Listed below are change in volume per atom and distance to the site's neighbours for 13 point defects in crystals that contain silver. None of the values is measured, since all come from PBEsol calculations in the unnamed plane-wave code.

| crystal | crystal structure | defect | change in volume (%) | mean distance to neighbours (Å) |
|---|---|---|---|---|
| Ag | P6_3/mmc | Sn-doped, cell of 36 atoms | 0.753 | 2.90 |
| Cu3Ag3Sn2 | Pm | Au-doped, cell of 32 atoms | 0.064 | 2.89 |
| In4CuAg | I422 | 12.5% Mg | 0.389 | 2.87 |
| AgPt3 | Cu3Au type | Ir-doped, cell of 32 atoms | -0.165 | 2.77 |
| Ag2HgSiTe2Se2 | C2 | Li-doped, cell of 32 atoms | -0.919 | 2.66 |
| TlAgTe | Pnma | As-doped, cell of 24 atoms | -2.298 | 2.62 |
| AgBr | wurtzite | Cl-doped, cell of 48 atoms | -0.526 | 2.56 |
| Ga2Ag2TeSe3 | Fmm2 | Zn-doped, cell of 32 atoms | -0.634 | 2.49 |
| AgCl | rock salt | Zn-doped, cell of 32 atoms | 0.680 | 2.49 |
| GaAgTe2 | I-42d | 6.25% As | -1.577 | 2.47 |
| CdAg2GeTe2Se2 | C2 | Cu-doped, cell of 32 atoms | -1.455 | 2.47 |
| AgGaS2 | I-42d | Al-doped, cell of 64 atoms | -0.084 | 2.27 |
| InAgO2 | R-3m | Sn-doped, cell of 28 atoms | 0.784 | 2.10 |

The change in volume per atom ranges from -2.298 % for As-doped TlAgTe to 0.784 % for Sn-doped InAgO2. Within this table, the change in volume per atom and the distance to the site's neighbours show no evident correlation. A mean change in volume per atom of -1.377 % is found for the 5 crystals that contain tellurium. The other crystals give a mean of 0.237 %.